The table lists the density, formation energy and volume per atom of 12 crystals that contain boron, which we calculate with PBEsol in ABINIT. Unlike the other columns, the mean atomic mass comes directly from the formula rather than from the calculations.

| crystal | density (g/cm³) | formation energy (eV/atom) | volume per atom (Å³) | mean atomic mass (u) |
|---|---|---|---|---|
| RuB2 (P6_3/mmc) | 7.741 | -0.317 | 8.77 | 40.90 |
| MgB2 (P6/mmm) | 2.674 | -0.133 | 9.51 | 15.31 |
| WMoB4 (P-3m1) | 9.867 | -0.430 | 9.06 | 53.84 |
| AlBN2 (R3m) | 3.335 | -1.069 | 8.19 | 16.45 |
| LuZr2B6 (R-3m) | 7.568 | -0.990 | 10.29 | 46.92 |
| WB2 (P6_3/mmc) | 12.515 | -0.375 | 9.09 | 68.49 |
| ScB3N4 (P-43m) | 3.584 | -0.800 | 7.73 | 16.68 |
| GaBAsP (R3m) | 4.623 | 0.020 | 16.74 | 46.61 |
| AlB2Sb2As (P3m1) | 5.188 | 0.167 | 19.58 | 61.17 |
| YB12 (Fm-3m) | 3.497 | -0.260 | 7.99 | 16.82 |
| SnB3 (R-3m) | 5.277 | 0.532 | 11.89 | 37.78 |
| GaBP2 (P-4m2) | 3.811 | -0.207 | 15.52 | 35.62 |

Crystals with a higher formation energy tend to have a larger volume per atom as well, although the trend is not strict. YB12 departs from this trend: its formation energy is higher than that of LuZr2B6 (-0.260 eV/atom against -0.990 eV/atom), yet its volume per atom is smaller (7.99 Å³ against 10.29 Å³).